**On the distance to the site's neighbours and gap between filled and empty levels of selenium-doped crystals**

For 7 selenium-doped crystals, the distance to the site's neighbours and gap between filled and empty levels were calculated with LDA in CP2K, and the results are collected in the following table.

| crystal | crystal structure | defect | mean distance to neighbours (Å) | gap between filled and empty levels (eV) |
|---|---|---|---|---|
| GeTe | R3m | Se-doped, cell of 32 atoms | 2.8983 | 0.378 |
| Cd2HgTe3 | P3m1 | Se-doped, cell of 24 atoms | 2.6586 | 0.056 |
| GeBi3SbTe7 | P3m1 | Se-doped, cell of 36 atoms | 2.8770 | 0.228 |
| MgSnTeS | R3m | Se-doped, cell of 52 atoms | 2.7405 | 0.124 |
| CdGeAs2 | I-42d | Se-doped, cell of 32 atoms | 2.6136 | 0.000 |
| Al2AsP | P3m1 | Se-doped, cell of 32 atoms | 2.5146 | 0.000 |
| Al4AsP3 | Pm | Se-doped, cell of 32 atoms | 2.5206 | 0.000 |

A mean gap between filled and empty levels of 0.197 eV is obtained for the 4 crystals that contain tellurium, as compared with 0.000 eV for the others. Crystals with a larger distance to the site's neighbours tend to have a larger gap between filled and empty levels as well.